Here we collect the effective electron mass and minimum optical phonon frequency of 16 crystals of three elements. Every value was calculated with PBEsol, using VASP 6.6.1.

```
crystal   structure  electron mass (mₑ)  min. optical phonon at Γ (cm⁻¹)
Li3AlN2    I4_1/amd               0.150                           -251.6
Li3SbO4      I4/mmm               0.585                           -135.9
Zn3CdSe4       Amm2               0.079                             21.4
K4HgAs2        R-3m               0.250                             36.6
AlAsO4       P3_221               0.504                             47.0
Cs2PtCl6      Fm-3m               0.829                             49.2
KNaI2          R-3m               0.290                             51.6
CsLuS2         R-3m               0.421                             57.1
Na3BrCl2      P-6m2               0.371                             65.0
NaBiSe2        R-3m               0.161                             78.9
Lu2Si2O7       C2/m               0.457                             89.3
LiScO2         Pnma               1.291                             94.8
ScGaN2          R3m               0.220                            124.1
HfSiC2          R3m               0.851                            124.7
Mg5ZnO6        P31m               0.322                            152.6
CaZnO2        P-4m2               0.266                            184.3
```

- The effective electron mass ranges from 0.079 mₑ for Zn3CdSe4 up to 1.291 mₑ for LiScO2.
- In this table, the effective electron mass and the minimum optical phonon frequency show no clear relation to each other.
- If we split the table, the 3 crystals that contain lithium come to a mean effective electron mass of 0.675 mₑ, against 0.386 mₑ for all others.

If you see a negative frequency in this phonon table, read it as an imaginary frequency. It means the structure cannot stay stable in this form.